**Net spin moment per atom and density of states near the Fermi level for a set of crystals of two elements**

For 9 crystals of two elements, the net spin moment per atom and density of states near the Fermi level were computed with HSE06, using the unnamed code. The results are given in the table. The crystal structures had been relaxed with r2SCAN before these calculations.

```json
[
  {"crystal": "Fe3Pt", "structure": "Cu3Au type", "net moment per atom (μB)": 2.426, "DOS within 0.2 eV of the Fermi level (states/eV per atom)": 0.680},
  {"crystal": "GaFe3", "structure": "Cu3Au type", "net moment per atom (μB)": 2.034, "DOS within 0.2 eV of the Fermi level (states/eV per atom)": 0.444},
  {"crystal": "MnAl", "structure": "CsCl type", "net moment per atom (μB)": 1.776, "DOS within 0.2 eV of the Fermi level (states/eV per atom)": 0.297},
  {"crystal": "Al3Fe4", "structure": "I4/mmm", "net moment per atom (μB)": 1.499, "DOS within 0.2 eV of the Fermi level (states/eV per atom)": 0.300},
  {"crystal": "FeSn", "structure": "P6/mmm", "net moment per atom (μB)": 1.349, "DOS within 0.2 eV of the Fermi level (states/eV per atom)": 0.313},
  {"crystal": "CoPt3", "structure": "Cu3Au type", "net moment per atom (μB)": 0.825, "DOS within 0.2 eV of the Fermi level (states/eV per atom)": 0.521},
  {"crystal": "V3Cu", "structure": "Pm-3n", "net moment per atom (μB)": 0.634, "DOS within 0.2 eV of the Fermi level (states/eV per atom)": 0.573},
  {"crystal": "VAu", "structure": "P4/nmm", "net moment per atom (μB)": 0.589, "DOS within 0.2 eV of the Fermi level (states/eV per atom)": 0.502},
  {"crystal": "InNi3", "structure": "P6_3/mmc", "net moment per atom (μB)": 0.404, "DOS within 0.2 eV of the Fermi level (states/eV per atom)": 0.377}
]
```

Sorting the table by net spin moment per atom does not bring the density of states near the Fermi level into any recognizable order. Averaged over the 4 crystals that contain iron, the net spin moment per atom is 1.827 μB. For the remaining crystals the mean is 0.846 μB.